Band gaps for a set of crystals of space group Imm2 that contain oxygen

For 7 crystals of space group Imm2 that contain oxygen, we calculated band gaps with PBE, using VASP 6.6.1. The results are given in the following table. Only the mean atomic mass is not a calculated quantity here. It is fixed by the formula.

| crystal | mean atomic mass (u) | band gap (eV) |
|---|---|---|
| Si3Ge5O16 | 29.3 | 2.3 |
| GdO | 86.6 | 0.0 |
| CoO | 37.5 | 0.0 |
| CeO2 | 57.4 | 1.9 |
| SiO2 | 20.0 | 5.5 |
| NiO | 37.3 | 0.0 |
| Mg8O7 | 20.4 | 2.2 |

The band gap and the mean atomic mass tend to move in opposite directions: a larger band gap usually comes with a lower mean atomic mass. Not every pair follows the rule. For CeO2 the band gap is 1.9 eV and for NiO it is 0.0 eV, yet the mean atomic mass of CeO2 (57.4 u) is higher than that of NiO (37.3 u).